### Calculated elastic constant C44, density and elastic constant C13 across crystals of space group P-6m2

We compute the elastic constant C44, density and elastic constant C13 of 9 crystals of space group P-6m2 with PBE, using VASP, and collect the results in the table.

| crystal | C44 (GPa) | density (g/cm³) | C13 (GPa) |
|---|---|---|---|
| Zr3MoN4 | 82.18 | 7.637 | 167.9 |
| TaVN2 | 227.93 | 10.918 | 131.8 |
| ScAlBi2O6 | 79.27 | 6.894 | 118.9 |
| ScAlIn2O6 | 77.86 | 5.380 | 104.6 |
| Ga2InCuO4 | 34.62 | 6.421 | 65.2 |
| CaZnO2 | 60.57 | 3.963 | 64.7 |
| Al4AsPS3 | 1.03 | 2.905 | 39.5 |
| MgPb3 | 5.01 | 9.025 | 29.8 |
| Ba3Se2S | 21.20 | 4.617 | 21.8 |

Of all entries, TaVN2 has the highest elastic constant C44, at 227.93 GPa, and Al4AsPS3 has the lowest, at 1.03 GPa. Crystals with a higher elastic constant C44 mostly have a higher elastic constant C13 as well. An exception is Ba3Se2S, whose elastic constant C44 of 21.20 GPa is higher than that of Al4AsPS3 (1.03 GPa), while its elastic constant C13, 21.8 GPa, is lower than that of Al4AsPS3, 39.5 GPa.

PBE usually gives volumes slightly larger than measured, and so densities slightly too low.